## Computed maximum atomic spin moment and volume per atom in a set of crystals that contain silicon

This table holds calculated maximum atomic spin moment and volume per atom for 8 crystals that contain silicon. The method was HSE06, and the unnamed program. The mean atomic mass in the table is not a result of the calculations. It follows directly from the chemical formula.

```
crystal       structure  max. spin moment of an atom (μB)  mean atomic mass (u)  volume per atom (Å³)
MnCuAgSiTe4         I-4                              4.66                 95.60                 29.31
MgMnCu4Si2S8         Pm                              4.47                 40.38                 18.93
Fe2PtSi           F-43m                              3.34                 83.71                 12.88
TiCrSiC3           P3m1                              2.11                 27.33                 11.53
V2Co4Si3Ge         Amm2                              2.33                 49.45                 12.89
Ni2Ru2SiGe         P4mm                              1.33                 70.04                 12.63
MnCu2SiS4        Pmn2_1                              4.47                 42.29                 18.89
CoSi          CsCl type                              1.09                 43.51                 10.49
```

The data show that a larger maximum atomic spin moment is usually found alongside a larger volume per atom. One departure from this concerns V2Co4Si3Ge and Fe2PtSi. Although the volume per atom of V2Co4Si3Ge is larger, at 12.89 Å³ against 12.88 Å³, its maximum atomic spin moment is smaller, at 2.33 μB against 3.34 μB. The volume per atom of Fe2PtSi is 12.88 Å³ and that of Ni2Ru2SiGe is 12.63 Å³, almost equal. Their maximum atomic spin moment, however, differs clearly: 3.34 μB against 1.33 μB.